How point defects in crystals that contain oxygen differ in distance to the site's neighbours and maximum gap near the Fermi level

Collected below are 15 point defects in crystals that contain oxygen and their distance to the site's neighbours and maximum gap near the Fermi level, each value the result of a PBEsol calculation in GPAW.

```
crystal     crystal structure                                           defect  mean distance to neighbours (Å)  max. gap near the Fermi level (eV)
SiGeN2O                    Cm                                         16.7% Al                            1.825                                 3.2
Na3In2CoO6               C2/m                                          16.7% N                            1.830                                 0.3
KLaO2                    R-3m                                           25% Zr                            2.155                                 2.9
ScTa2AlO8                Imm2                       Nb-doped, cell of 36 atoms                            1.991                                 2.5
TiO2                 I4_1/amd  25% V, +0.75% biaxial strain in the (001) plane                            1.928                                 1.6
SiGeSn2O8                Immm                                         12.5% Bi                            2.153                                 0.7
ZrHfGe2O8               I-4m2                       Sb-doped, cell of 36 atoms                            1.933                                 2.5
SiGeO4                   Cmmm                       Sb-doped, cell of 24 atoms                            2.029                                 1.5
Al2CoO4                spinel                       Mn-doped, cell of 28 atoms                            1.990                                 0.8
HfTiO4                   Pmma                                         12.5% Pd                            2.007                                 1.4
SiO2                    I-4m2                                           20% Bi                            2.110                                 3.8
TiGe3O8                  C2/m                                          12.5% N                            1.944                                 0.5
Ca3P2O8                  R-3m                                           25% Si                            1.639                                 5.4
Sc2Ti2O7                 C2/m                                         16.7% Mg                            2.140                                 3.6
GePbB2O6                  R-3                       Si-doped, cell of 40 atoms                            1.708                                 2.2
```

In this table, maximum gap near the Fermi level and distance to the site's neighbours show no clear relation to each other.